### Table of volume per atom, band gap on the k-point mesh and net spin moment per atom for crystals that contain molybdenum

For 20 crystals that contain molybdenum, I ran PBE+U calculations in VASP and collected the volume per atom, band gap on the k-point mesh and net spin moment per atom in the table below. Gaps under 0.1 eV are given as zero.

<table>
<tr><th>crystal</th><th>structure</th><th>volume per atom (Å³)</th><th>gap on the k-point mesh (eV)</th><th>net moment per atom (μB)</th></tr>
<tr><td>Cr6MoO12</td><td>R-3</td><td>10.5</td><td>1.40</td><td>0.947</td></tr>
<tr><td>Fe3Cu3MoO8</td><td>R-3m</td><td>13.7</td><td>0.00</td><td>0.865</td></tr>
<tr><td>Fe2Mo2O7</td><td>Fdd2</td><td>14.0</td><td>1.99</td><td>0.000</td></tr>
<tr><td>Ba5Mn4MoO15</td><td>Cmmm</td><td>13.3</td><td>0.00</td><td>0.560</td></tr>
<tr><td>NiMoPb2O6</td><td>I4/m</td><td>12.8</td><td>2.04</td><td>0.000</td></tr>
<tr><td>Ca2CrMoO6</td><td>P4/mmm</td><td>12.1</td><td>0.99</td><td>0.000</td></tr>
<tr><td>Ba4Cr6MoO16</td><td>Fmm2</td><td>19.5</td><td>1.35</td><td>0.000</td></tr>
<tr><td>Fe2CoMo3O12</td><td>Cmm2</td><td>11.2</td><td>1.38</td><td>0.167</td></tr>
<tr><td>KVMo2O8</td><td>C2/m</td><td>17.6</td><td>1.80</td><td>0.000</td></tr>
<tr><td>RbGdMo2O8</td><td>C2/c</td><td>14.2</td><td>3.47</td><td>0.583</td></tr>
<tr><td>CsMn3MoO9</td><td>P-6c2</td><td>17.6</td><td>0.00</td><td>0.714</td></tr>
<tr><td>Gd2MoGeO8</td><td>I-4</td><td>12.7</td><td>2.76</td><td>1.167</td></tr>
<tr><td>RbNiMo2O8</td><td>P-3m1</td><td>18.5</td><td>0.00</td><td>0.083</td></tr>
<tr><td>Ni5MoO8</td><td>C2/m</td><td>10.8</td><td>1.08</td><td>0.143</td></tr>
<tr><td>CsFeMo2O8</td><td>P-3m1</td><td>20.0</td><td>2.51</td><td>0.417</td></tr>
<tr><td>Mg4Fe6MoO16</td><td>Fmm2</td><td>14.8</td><td>2.83</td><td>0.000</td></tr>
<tr><td>NaNiMo2O8</td><td>P2/c</td><td>11.9</td><td>0.00</td><td>0.083</td></tr>
<tr><td>Eu2Ni15Mo2</td><td>R-3m</td><td>13.4</td><td>0.00</td><td>0.526</td></tr>
<tr><td>MnAgMo2O8</td><td>P2/c</td><td>12.4</td><td>0.48</td><td>0.333</td></tr>
<tr><td>Cr2TlMo4O17</td><td>P-3m1</td><td>15.7</td><td>0.00</td><td>0.125</td></tr>
</table>

A close match in volume per atom does not mean a close net spin moment per atom. Fe2Mo2O7 and RbGdMo2O8 have 14.0 Å³ and 14.2 Å³, but 0.000 μB and 0.583 μB. Sorting by volume per atom does not put the net spin moment per atom in any recognizable order.

These results do not establish that all the crystals can be made, and some of them have only been described on paper.